Band gap, electron affinity, ionisation energy and surface energy across films with (11-20) faces

The table below gives band gap, electron affinity, ionisation energy and surface energy for 9 films with (11-20) faces, all calculated with LDA using SIESTA 5.4.2.

| crystal | crystal structure | film | band gap (eV) | electron affinity (eV) | ionisation energy (eV) | surface energy (J/m²) |
|---|---|---|---|---|---|---|
| MgCdS2(11-20) | P3m1 | 8.1 Å | 2.655 | 3.85 | 6.50 | 0.6 |
| Pb2TeSe(11-20) | R-3m | 8.9 Å | 0.910 | 4.02 | 4.94 | 0.5 |
| NaTlF2(11-20) | R-3m | 5.2 Å | 2.302 | 2.57 | 4.87 | 0.5 |
| AlInSbN(11-20) | R3m | 3.8 Å | 1.613 | 3.66 | 5.28 | 0.4 |
| Mg4Se3S(11-20) | R3m | 10.3 Å | 2.822 | 3.46 | 6.28 | 0.6 |
| AlGaPN(11-20) | P3m1 | 8.6 Å | 1.246 | 3.79 | 5.04 | 0.6 |
| AlGaInAs3(11-20) | P3m1 | 4.1 Å | 1.692 | 3.74 | 5.43 | 0.7 |
| Hg2AsI(11-20) | R3m | 8.9 Å | 1.141 | 4.18 | 5.32 | 0.2 |
| VTlC2(11-20) | R3m | 3.5 Å | 0.186 | 3.92 | 4.11 | 1.6 |

I see no clear relation between electron affinity and surface energy in this table.